We calculated band gaps for 13 crystals of space group P2_1/c with r2SCAN+rVV10, using VASP 6.6.1, and put the results in the table below. For the structures, we started from ones relaxed with PBEsol. Just to be clear, the mean atomic mass comes from the formula, not from the calculations.

```
crystal	band gap (eV)	mean atomic mass (u)
HfO2	4.55	70.16
La2S2O	2.66	71.59
CsInSe3	1.75	96.93
Pt2SiGe	0.00	122.72
RhBi2	0.00	173.62
TiSe2O6	2.93	33.53
SnSe2O6	3.85	41.41
TaSeN	0.00	91.31
LaTaO4	3.92	63.98
CoAs2	0.22	69.59
NaSb	0.69	72.38
La2Se2O	2.44	90.35
PdPtTe4	0.00	135.32
```

With mean atomic mass at 70.16 u and 69.59 u, HfO2 and CoAs2 are practically twins there, but not in band gap, where they have 4.55 eV and 0.22 eV. Mean atomic mass and band gap mostly pull in opposite directions in this table. HfO2 and TiSe2O6 don't follow the trend. The mean atomic mass of HfO2 is 70.16 u, that of TiSe2O6 33.53 u, yet HfO2 has the larger band gap: 4.55 eV against 2.93 eV.